Here, 11 point defects in crystals that contain nitrogen are listed with their maximum atomic spin moment and maximum gap near the Fermi level. Each value was computed with PBE in VASP 6.6.1.

| crystal | crystal structure | defect | max. spin moment of an atom (μB) | max. gap near the Fermi level (eV) |
|---|---|---|---|---|
| Si3GeSn2N8 | C2 | In-doped, cell of 28 atoms | 0.181 | 1.17 |
| AlN | I4/mmm | N interstitial, −2% biaxial strain in the (001) plane, cell of 33 atoms | 0.228 | 3.40 |
| YScAl4N6 | Cm | 16.7% C | 0.325 | 1.34 |
| TaNbAl2N4O2 | P1 | Al vacancy (site 1 of 2), cell of 29 atoms | 0.585 | 2.45 |
| Si3Ge3N8 | Cc | Si vacancy (site 1 of 3), cell of 27 atoms | 0.645 | 2.27 |
| Ta3NbN4O4 | Cm | 12.5% C | 0.252 | 1.38 |
| Hf5GeN8 | I-4 | Hf vacancy (site 1 of 2), cell of 27 atoms | 0.467 | 1.52 |
| ZnAl6SiN8 | Pm | Al vacancy (site 1 of 4), cell of 31 atoms | 0.518 | 2.79 |
| ScGa2N3 | P6_3mc | 25% Cd | 0.602 | 0.41 |
| Ge3N4 | P31c | N interstitial, cell of 29 atoms | 0.318 | 0.77 |
| BN | – | 25% C, sheet | 0.283 | 3.10 |

The N interstitial in AlN has a maximum gap near the Fermi level of 3.40 eV. This is the largest maximum gap near the Fermi level in the table. ScGa2N3 with 25% Cd has the smallest maximum gap near the Fermi level, at 0.41 eV. The maximum gap near the Fermi level does not show a clear connection to the maximum atomic spin moment here. The mean maximum gap near the Fermi level differs between two groups. It is 2.50 eV for the 4 crystals that contain aluminium. It is 1.52 eV for the others.